This table collects calculated maximum gap near the Fermi level and distance to the site's neighbours for 11 point defects in crystals that contain zinc, obtained with PBEsol in VASP 6.6.1.

```json
[
  {"crystal": "MgZnO2", "crystal structure": "C2/m", "defect": "In-doped, cell of 36 atoms", "max. gap near the Fermi level (eV)": 1.825, "mean distance to neighbours (Å)": 2.20},
  {"crystal": "MgZnSe2", "crystal structure": "R3m", "defect": "12.5% P", "max. gap near the Fermi level (eV)": 1.228, "mean distance to neighbours (Å)": 2.44},
  {"crystal": "ZnSe", "crystal structure": "wurtzite", "defect": "I-doped, +2% biaxial strain in the (0001) plane, cell of 36 atoms", "max. gap near the Fermi level (eV)": 1.195, "mean distance to neighbours (Å)": 2.78},
  {"crystal": "Mg5ZnO6", "crystal structure": "C2/m", "defect": "6.67% Au", "max. gap near the Fermi level (eV)": 1.009, "mean distance to neighbours (Å)": 2.27},
  {"crystal": "MgZnTe2", "crystal structure": "P3m1", "defect": "11.1% In, −0.8% biaxial strain in the (0001) plane", "max. gap near the Fermi level (eV)": 0.968, "mean distance to neighbours (Å)": 2.90},
  {"crystal": "LiZnP", "crystal structure": "half-Heusler", "defect": "25% Ga", "max. gap near the Fermi level (eV)": 0.893, "mean distance to neighbours (Å)": 2.52},
  {"crystal": "ZnCd3Se4", "crystal structure": "P3m1", "defect": "8.33% Al", "max. gap near the Fermi level (eV)": 0.536, "mean distance to neighbours (Å)": 2.44},
  {"crystal": "ZnCd3Se2S2", "crystal structure": "P3m1", "defect": "I-doped, cell of 32 atoms", "max. gap near the Fermi level (eV)": 0.503, "mean distance to neighbours (Å)": 2.94},
  {"crystal": "ZnCd2Se3", "crystal structure": "P3m1", "defect": "Al-doped, cell of 36 atoms", "max. gap near the Fermi level (eV)": 0.367, "mean distance to neighbours (Å)": 2.47},
  {"crystal": "ZnHgS2", "crystal structure": "P3m1", "defect": "Cd-doped, cell of 36 atoms", "max. gap near the Fermi level (eV)": 0.365, "mean distance to neighbours (Å)": 2.54},
  {"crystal": "MgZnCdO3", "crystal structure": "Cm", "defect": "16.7% Ag", "max. gap near the Fermi level (eV)": 0.363, "mean distance to neighbours (Å)": 2.18}
]
```

The largest maximum gap near the Fermi level in the table belongs to In-doped MgZnO2 (1.825 eV), the smallest to MgZnCdO3 with 16.7% Ag (0.363 eV). Across the table, knowing the maximum gap near the Fermi level of a crystal says little about its distance to the site's neighbours.